## Table of band gap, ionisation energy and electron affinity for films that contain oxygen

Calculated band gap, ionisation energy and electron affinity are given below for 9 films that contain oxygen. All values were obtained with vdW-DF-cx using VASP 6.6.1. Before these calculations, the structures had been relaxed using PBE.

| crystal | crystal structure | film | band gap (eV) | ionisation energy (eV) | electron affinity (eV) |
|---|---|---|---|---|---|
| SiGeO4(110) | C222_1 | 15.2 Å | 3.939 | 8.347 | 4.4 |
| SiO2(001) | P4_12_12 | 7.1 Å | 3.497 | 8.195 | 4.7 |
| AlPO4(001) | P2_1 | 9.0 Å | 3.757 | 7.910 | 4.2 |
| HfTiO4(010) | Pc | 5.0 Å | 3.309 | 7.796 | 4.5 |
| YNbO4(001) | P2/c | 10.6 Å | 3.427 | 7.292 | 3.9 |
| HfSnO4(101) | I4_1/amd | 9.7 Å | 1.901 | 6.483 | 4.6 |
| ZnO(10-10) | wurtzite | 11.4 Å | 0.893 | 5.955 | 5.1 |
| HfO2(001) | rutile | 19.4 Å | 3.415 | 5.765 | 2.4 |
| MgPbO2(100) | P4/nmm | 8.0 Å | 0.386 | 4.500 | 4.1 |

Where the ionisation energy is higher, the band gap is usually larger too, although the relation is not strict. HfSnO4(101) and HfO2(001) run against this trend. The ionisation energy of HfSnO4(101) is higher (6.483 eV versus 5.765 eV), while its band gap is smaller (1.901 eV versus 3.415 eV). The ionisation energy ranges from 4.500 eV for MgPbO2(100) to 8.347 eV for SiGeO4(110).